### Ionisation energy, band gap and electron affinity across films with (100) faces

The table below lists ionisation energy, band gap and electron affinity for 6 films with (100) faces, all calculated with RPBE in VASP 6.6.1. All geometries had been relaxed with PBE before this step.

```
crystal          crystal structure    film  ionisation energy (eV)  band gap (eV)  electron affinity (eV)
SnO2(100)                 P4_2/nmc  10.8 Å                   6.514          0.376                   6.138
HfO2(100)                 P4_2/nmc   9.0 Å                   4.878          3.070                   1.809
AlIn2SbAs2(100)               Imm2   8.7 Å                   4.785          0.966                   3.818
BaZnPF(100)                 P4/nmm   4.2 Å                   3.965          1.258                   2.707
LaCuSO(100)                 P4/nmm   8.0 Å                   3.852          1.700                   2.151
CuBiSeO(100)                P4/nmm   4.0 Å                   3.780          0.465                   3.315
```

Band gap and electron affinity tend to move in opposite directions here: where the band gap is larger, the electron affinity is mostly smaller. AlIn2SbAs2(100) and CuBiSeO(100) don't fit this. The band gap of AlIn2SbAs2(100) is larger (0.966 eV vs. 0.465 eV), but its electron affinity of 3.818 eV is larger than the 3.315 eV of CuBiSeO(100). HfO2(100) comes out with the largest band gap, 3.070 eV. The smallest band gap belongs to SnO2(100), at 0.376 eV.